The table lists the maximum gap near the Fermi level, substitution energy, change in volume per atom and maximum atomic spin moment of 6 germanium-doped crystals, calculated with r2SCAN in VASP.

| crystal | crystal structure | defect | max. gap near the Fermi level (eV) | substitution energy (eV) | change in volume (%) | max. spin moment of an atom (μB) |
|---|---|---|---|---|---|---|
| SrBi2O6 | P-31m | Ge-doped, cell of 27 atoms | 1.46 | -0.8 | -3.4 | 0.141 |
| YVO4 | I4_1/amd | Ge-doped, cell of 36 atoms | 3.21 | 5.6 | 0.3 | 0.170 |
| BPS4 | I-4 | Ge-doped, cell of 30 atoms | 1.85 | 1.8 | 5.8 | 0.184 |
| AlBN2 | P3m1 | Ge-doped, cell of 36 atoms | 2.06 | 2.8 | 4.0 | 0.194 |
| AlN | wurtzite | Ge-doped, cell of 36 atoms | 3.36 | 5.5 | 1.7 | 0.217 |
| Al5BN6 | R3 | Ge-doped, cell of 48 atoms | 2.92 | 3.3 | 3.4 | 0.245 |

Ge-doped AlN has the largest maximum gap near the Fermi level in the table (3.36 eV). The smallest belongs to Ge-doped SrBi2O6 (1.46 eV). Where the maximum gap near the Fermi level is larger, the substitution energy is usually higher as well. Ge-doped AlN has a larger maximum gap near the Fermi level than Ge-doped YVO4 (3.36 eV against 3.21 eV). Its substitution energy, at 5.5 eV, is nevertheless lower than the 5.6 eV of Ge-doped YVO4.